The table contains 8 crystals that contain gallium together with their band gap and Young's modulus, which were calculated with LDA in VASP.

| crystal | structure | band gap (eV) | Young's modulus (GPa) |
|---|---|---|---|
| GaInAg2Te4 | I-4 | 0.2 | 47 |
| GaBSb2 | P3m1 | 0.0 | 112 |
| Ga3AsP2 | Imm2 | 1.3 | 130 |
| Sc3Ga2N5 | C2/m | 1.0 | 340 |
| Al2GaInP4 | P3m1 | 1.1 | 110 |
| Mg2GaAgTe4 | I-42m | 1.2 | 40 |
| Ga3SbAs2 | P3m1 | 0.0 | 95 |
| Ga3As2N | P3m1 | 0.0 | 107 |

I looked for a link between Young's modulus and band gap but found none that was clear in these data. At the top end, the Young's modulus of Sc3Ga2N5 was 340 GPa. At the bottom end was Mg2GaAgTe4, with a Young's modulus of 40 GPa. GaBSb2 and Al2GaInP4 had almost the same Young's modulus (112 GPa and 110 GPa), but their band gap differed clearly, at 0.0 eV and 1.1 eV.